What follows are calculated maximum shift of a host atom and outward shift of the neighbours for 6 gallium vacancies in crystals that contain antimony. I did the calculations in VASP 6.6.1 at the r2SCAN level.

```
crystal,crystal structure,defect,max. shift of a host atom (Å),mean outward shift of neighbours (Å)
Ga2SbAs,P-4m2,"Ga vacancy, cell of 31 atoms",0.5,-0.275
Al2Ga3InSb6,P3m1,"Ga vacancy (site 2 of 3), cell of 35 atoms",0.3,-0.263
AlGa4InSb6,P3m1,"Ga vacancy (site 1 of 4), cell of 35 atoms",0.3,-0.242
AlGa2InSb4,R3m,"Ga vacancy (site 2 of 2), cell of 31 atoms",0.3,-0.208
GaAlSb2,Pm,"Ga vacancy (site 2 of 3), cell of 23 atoms",0.2,-0.180
AlGa2SbAs2,Imm2,"Ga vacancy (next to 4 As), cell of 29 atoms",0.1,-0.128
```

I see a general trend: a larger outward shift of the neighbours usually comes with a smaller maximum shift of a host atom.